## Point defects in crystals that contain nitrogen: maximum gap near the Fermi level and maximum shift of a host atom

This table gives calculated values of maximum gap near the Fermi level and maximum shift of a host atom for 20 point defects in crystals that contain nitrogen. The calculations were done with r2SCAN in VASP.

| crystal | crystal structure | defect | max. gap near the Fermi level (eV) | max. shift of a host atom (Å) |
|---|---|---|---|---|
| Cu3N | ReO3 type | N vacancy, cell of 31 atoms | 0.5 | 0.11 |
| Y3Sc2AlN6 | P3m1 | Sc-on-Y antisite (site 2 of 3), cell of 36 atoms | 0.6 | 0.07 |
| Ge3N4 | P31c | Ge vacancy (site 2 of 2), cell of 27 atoms | 0.9 | 0.39 |
| AlIn3N4 | Pm | Al-on-In antisite (site 2 of 3), cell of 32 atoms | 0.9 | 0.23 |
| Y2Sc2InN5 | R3m | Y-on-Sc antisite (site 1 of 2), cell of 30 atoms | 1.0 | 0.08 |
| Y2Sc2AlN5 | Cm | Al-on-Y antisite (site 1 of 2), cell of 30 atoms | 1.0 | 0.20 |
| InAlN2 | R3m | Al interstitial, cell of 29 atoms | 1.1 | 0.49 |
| Sc3GaIn4N8 | P3m1 | In-on-Sc antisite (site 2 of 3), cell of 48 atoms | 1.1 | 0.13 |
| B3P2N | Imm2 | P-on-B antisite (next to 2 N), cell of 30 atoms | 1.2 | 0.53 |
| Ti5SiN8 | I-4 | H interstitial, cell of 29 atoms | 1.3 | 0.12 |
| Si5GeN8 | I-4 | N vacancy (next to 1 Ge and 2 Si), cell of 27 atoms | 1.3 | 0.34 |
| ZrHfN2O | Cm | Hf vacancy (site 1 of 3), cell of 29 atoms | 1.4 | 0.84 |
| ScInN2 | R-3m | Sc-on-In antisite, cell of 32 atoms | 1.5 | 0.05 |
| Al5InN6 | R3 | Al vacancy (site 2 of 3), cell of 23 atoms | 1.8 | 0.22 |
| Si2GeN4 | P1 | N vacancy (site 8 of 16), cell of 27 atoms | 1.9 | 0.41 |
| BN | zinc blende | F interstitial, cell of 55 atoms | 1.9 | 0.69 |
| ScAl2InN4 | P3m1 | Li interstitial, cell of 33 atoms | 2.1 | 0.11 |
| ScN | zinc blende | Li interstitial, cell of 33 atoms | 2.8 | 0.11 |
| Ge2SiN4 | I-42d | Ge-on-Si antisite, cell of 28 atoms | 3.0 | 0.09 |
| AlBN2 | R3m | B-on-Al antisite, cell of 28 atoms | 3.9 | 0.19 |

If you compare the maximum shift of a host atom with the maximum gap near the Fermi level, you will not find any clear pattern here. The largest maximum gap near the Fermi level in this table is that of the B-on-Al antisite in AlBN2, 3.9 eV, while the smallest is that of the N vacancy in Cu3N, 0.5 eV.